The following table holds calculated electron affinity, surface energy, band gap and mean nearest-neighbour distance for 8 films with (100) faces. The unnamed code was used with r2SCAN+rVV10 for all of them.

| crystal | crystal structure | film | electron affinity (eV) | surface energy (J/m²) | band gap (eV) | mean nearest-neighbour distance (Å) |
|---|---|---|---|---|---|---|
| InTlS2(100) | I4/mcm | 7.7 Å | 4.633 | 0.34 | 1.66 | 2.6688 |
| Ga3As2P(100) | I-4m2 | 8.0 Å | 4.031 | 0.90 | 1.27 | 2.3810 |
| In3SbAsP(100) | Imm2 | 8.7 Å | 3.998 | 0.64 | 0.91 | 2.6146 |
| Bi2SO2(100) | Pnnm | 7.6 Å | 3.140 | 0.74 | 1.96 | 2.2727 |
| LaZnPO(100) | P4/nmm | 6.0 Å | 3.038 | 1.24 | 0.85 | 2.3159 |
| Ca4P2O(100) | I4/mmm | 11.3 Å | 2.658 | 1.15 | 0.34 | 2.5044 |
| Sr2Ca2BiSbO(100) | I4mm | 4.8 Å | 2.426 | 0.90 | 0.68 | 2.6980 |
| KLaTiO4(100) | P4/nmm | 3.8 Å | 1.509 | 0.95 | 4.06 | 2.0604 |

As a rule, a larger electron affinity goes with a lower surface energy in this table. The tendency does not hold for LaZnPO(100) and Sr2Ca2BiSbO(100). The electron affinity of LaZnPO(100) is 3.038 eV, that of Sr2Ca2BiSbO(100) is 2.426 eV. The surface energy of LaZnPO(100) is 1.24 J/m², that of Sr2Ca2BiSbO(100) is 0.90 J/m², so it is higher for LaZnPO(100). InTlS2(100) has the largest electron affinity, with 4.633 eV. KLaTiO4(100) has the smallest, with 1.509 eV. The mean electron affinity is 2.554 eV for the 5 crystals that contain oxygen. It is 4.221 eV for the others.